## On the outward shift of the neighbours and maximum shift of a host atom of point defects in crystals that contain tungsten

For 10 point defects in crystals that contain tungsten, the outward shift of the neighbours and maximum shift of a host atom were calculated in UPET 0.3.1 with PET-OMat-S, and the table collects the results.

| crystal | crystal structure | defect | mean outward shift of neighbours (Å) | max. shift of a host atom (Å) |
|---|---|---|---|---|
| Nb4WMo5 | P4/mmm | Nb-on-W antisite, cell of 40 atoms | 0.018 | 0.02 |
| Ta2W2Si7Ge | Cm | Si vacancy (site 3 of 7), cell of 35 atoms | -0.003 | 0.11 |
| ZrWC | P3m1 | W vacancy, cell of 26 atoms | 0.088 | 0.13 |
| HfWO5 | Pmma | Hf-on-W antisite, cell of 28 atoms | 0.104 | 0.27 |
| WMoSi4 | Cmme | W vacancy, cell of 35 atoms | -0.030 | 0.06 |
| VWMo2Si8 | I-4m2 | Si vacancy (next to 3 Mo, 5 Si and 2 W), cell of 23 atoms | -0.009 | 0.12 |
| WGe2 | I4/mmm | W-on-Ge antisite, cell of 27 atoms | -0.020 | 0.06 |
| W3MoO12 | P4mm | Mo-on-W antisite (site 3 of 3), cell of 32 atoms | -0.018 | 0.04 |
| HfTi5W2C8 | C2/m | Ti vacancy (site 1 of 3), cell of 31 atoms | 0.053 | 0.10 |
| ReWO6 | P4/mmm | Re vacancy, cell of 31 atoms | 0.069 | 0.18 |

The smallest outward shift of the neighbours in the table belonged to the W vacancy in WMoSi4 (-0.030 Å), the largest to the Hf-on-W antisite in HfWO5 (0.104 Å). Crystals with a larger outward shift of the neighbours mostly had a larger maximum shift of a host atom as well. The Nb-on-W antisite in Nb4WMo5 and the W vacancy in WMoSi4 went against this. The Nb-on-W antisite in Nb4WMo5 had the larger outward shift of the neighbours, 0.018 Å against -0.030 Å, but its maximum shift of a host atom, 0.02 Å, was smaller than the 0.06 Å of the W vacancy in WMoSi4. A further exception appeared when the Ti vacancy in HfTi5W2C8 was compared with the Si vacancy in VWMo2Si8. Despite the larger outward shift of the neighbours of the Ti vacancy in HfTi5W2C8 (0.053 Å, against -0.009 Å for the Si vacancy in VWMo2Si8), the maximum shift of a host atom of the Ti vacancy in HfTi5W2C8 came out smaller: 0.10 Å for the Ti vacancy in HfTi5W2C8 and 0.12 Å for the Si vacancy in VWMo2Si8. Across the table, the 4 crystals that contain molybdenum had a mean outward shift of the neighbours of -0.010 Å, and the others one of 0.049 Å.